# Exercise: elastic constant C11, mean nearest-neighbour distance and elastic constant C33 for a set of crystals of space group P4/mmm

Consider the following 12 crystals of space group P4/mmm. Their elastic constant C11, mean nearest-neighbour distance and elastic constant C33 were calculated using UPET at the PET-OMat-S level, and the results are given in the table. We should add that the mean atomic mass comes from the formula of each crystal rather than from the calculations.

| crystal | C11 (GPa) | mean nearest-neighbour distance (Å) | mean atomic mass (u) | C33 (GPa) |
|---|---|---|---|---|
| Ru6SiGe | 307.81 | 2.66 | 88.4 | 291 |
| TaNbMo6 | 135.78 | 2.66 | 106.2 | 352 |
| Pb4Te3Se | 60.66 | 3.19 | 161.3 | 89 |
| Sr6SbPN2 | 105.82 | 2.78 | 70.6 | 106 |
| HgSnTeS | 54.47 | 2.83 | 119.7 | 135 |
| InCu2Sb | 69.69 | 2.91 | 90.9 | 84 |
| MnFe2Ni3 | 274.54 | 2.52 | 57.1 | 273 |
| SrGaCO2 | 151.32 | 2.18 | 40.3 | 233 |
| K2ZrWO6 | 363.15 | 2.15 | 44.9 | 243 |
| Ta2SiN | 336.54 | 2.40 | 101.0 | 450 |
| AlCo2W | 370.94 | 2.55 | 82.2 | 240 |
| Cd3SnTe2S2 | 87.71 | 2.88 | 96.9 | 69 |

As a general tendency, where the elastic constant C33 is higher, the mean nearest-neighbour distance is smaller. Compare TaNbMo6 with SrGaCO2: TaNbMo6 has the higher elastic constant C33, 352 GPa as against 233 GPa, and yet its mean nearest-neighbour distance (2.66 Å) is larger than that of SrGaCO2 (2.18 Å). Of all the crystals listed, Ta2SiN has the highest elastic constant C33 (450 GPa) and Cd3SnTe2S2 the lowest (69 GPa).